# Results for films with (100) faces that contain germanium: density of states near the Fermi level, surface energy and work function

Entries: 11 films with (100) faces that contain germanium. Columns: density of states near the Fermi level, surface energy and work function, as calculated with r2SCAN in VASP.

| crystal | crystal structure | film | DOS within 0.2 eV of the Fermi level (states/eV per atom) | surface energy (J/m²) | work function (eV) |
|---|---|---|---|---|---|
| Cu2GeSe3(100) | Imm2 | 7.9 Å | 0.110 | 0.34 | 5.115 |
| Cu3Ge(100) | Pmmn | 8.3 Å | 0.258 | 1.04 | 4.765 |
| HfNiGe2(100) | Pmn2_1 | 3.9 Å | 0.348 | 1.20 | 4.960 |
| NiPdSiGe(100) | Pmn2_1 | 6.7 Å | 0.395 | 1.43 | 4.610 |
| BaPdSiGe2(100) | I4mm | 9.0 Å | 0.417 | 0.76 | 3.620 |
| BaAg2Ge2(100) | I4/mmm | 9.1 Å | 0.418 | 0.82 | 3.606 |
| PtIrSiGe(100) | Pmn2_1 | 7.2 Å | 0.472 | 1.79 | 4.910 |
| CoIrSiGe(100) | P2_1 | 18.4 Å | 0.514 | 1.66 | 4.599 |
| HfCo4Ge6(100) | I-42m | 9.2 Å | 0.614 | 1.75 | 4.540 |
| CaNiGe(100) | P4/nmm | 8.3 Å | 0.671 | 0.96 | 3.268 |
| ThGe2(100) | Cmmm | 6.0 Å | 0.852 | 1.11 | 4.039 |

The work function is largest for Cu2GeSe3(100) and smallest for CaNiGe(100), at 5.115 eV and 3.268 eV. The work function tends to fall as the density of states near the Fermi level rises, with some exceptions.

CoIrSiGe(100) and BaPdSiGe2(100) run against this: CoIrSiGe(100) has the higher density of states near the Fermi level (0.514 states/eV per atom against 0.417 states/eV per atom), yet its work function is larger, 4.599 eV against 3.620 eV. Likewise, HfCo4Ge6(100) has a higher density of states near the Fermi level than BaAg2Ge2(100) (0.614 states/eV per atom against 0.418 states/eV per atom) while its work function (4.540 eV) is larger than that of BaAg2Ge2(100) (3.606 eV).